### Data set: density and volume per atom of crystals that contain sulfur

What follows is a table of density and volume per atom for 6 crystals that contain sulfur, computed with VASP 6.6.1 at the ωB97X level. The mean atomic mass listed here follows from the formula and is therefore independent of the calculations.

```
crystal     structure  density (g/cm³)  volume per atom (Å³)  mean atomic mass (u)
AlAgS2          P-4m2              3.8                 21.59                 49.74
Cu2ZnSnS4       I-42m              4.5                 20.35                 54.93
ZnCuAgSnS4        I-4              4.6                 21.94                 60.47
ZnAg2SnS4       I-42m              4.7                 23.49                 66.01
PbS2           I4/mcm              6.1                 24.61                 90.44
PbSeS            Ima2              6.6                 26.67                106.08
```

Among the crystals listed, the largest volume per atom belongs to PbSeS (26.67 Å³) and the smallest volume per atom to Cu2ZnSnS4 (20.35 Å³). As a rule, though not without exceptions, the crystals whose density is higher are also those whose volume per atom is larger. An example that runs the other way is Cu2ZnSnS4, whose density of 4.5 g/cm³ is higher than the 3.8 g/cm³ of AlAgS2, while its volume per atom, 20.35 Å³, is smaller than the 21.59 Å³ found for AlAgS2. Density is the mean atomic mass divided by the volume per atom. With the mass in u and the volume in Å³, multiplying the quotient by 1.6605 gives the density in g/cm³. For the 3 crystals that contain zinc, the mean volume per atom comes to 21.93 Å³, against 24.29 Å³ for the other entries.

The calculations say nothing about whether each of these crystals can be made, and a number of them exist only on paper.